### Crystals of three elements and their computed net spin moment per atom and density of states near the Fermi level

I calculated the net spin moment per atom and density of states near the Fermi level of 16 crystals of three elements with AM05, using SIESTA, and put the results in the table below.

\begin{tabular}{lrr}
\hline
crystal & net moment per atom (μB) & DOS within 0.2 eV of the Fermi level (states/eV per atom) \\
\hline
Zn3Cu2O5 (Imm2) & 0.00 & 0.654 \\
VBO3 (R-3c) & 0.40 & 0.417 \\
LaVO3 (R-3c) & 0.40 & 0.586 \\
VGeSn (Fdd2) & 0.20 & 0.702 \\
Ni2AgRh (P3m1) & 0.47 & 1.528 \\
Co3Pb2S2 (R-3m) & 0.11 & 0.709 \\
Co2AgRh (P3m1) & 0.95 & 0.807 \\
MnInNi2 (Heusler) & 1.04 & 0.678 \\
Fe4Co3Pd (P4/mmm) & 2.05 & 0.692 \\
Zn4CuO5 (I-4m2) & 0.00 & 0.466 \\
Co2NCl (P3m1) & 0.32 & 1.091 \\
Mn3GaN (Pm-3m) & 0.57 & 0.685 \\
BeNiO2 (P3m1) & 0.50 & 0.275 \\
FeRu2Sn (Heusler) & 1.02 & 0.690 \\
BaRuO3 (cubic perovskite) & 0.21 & 0.775 \\
VSnS4 (Cmmm) & 0.17 & 0.463 \\
\hline
\end{tabular}

As far as I can tell, the density of states near the Fermi level doesn't follow the net spin moment per atom here, in either direction.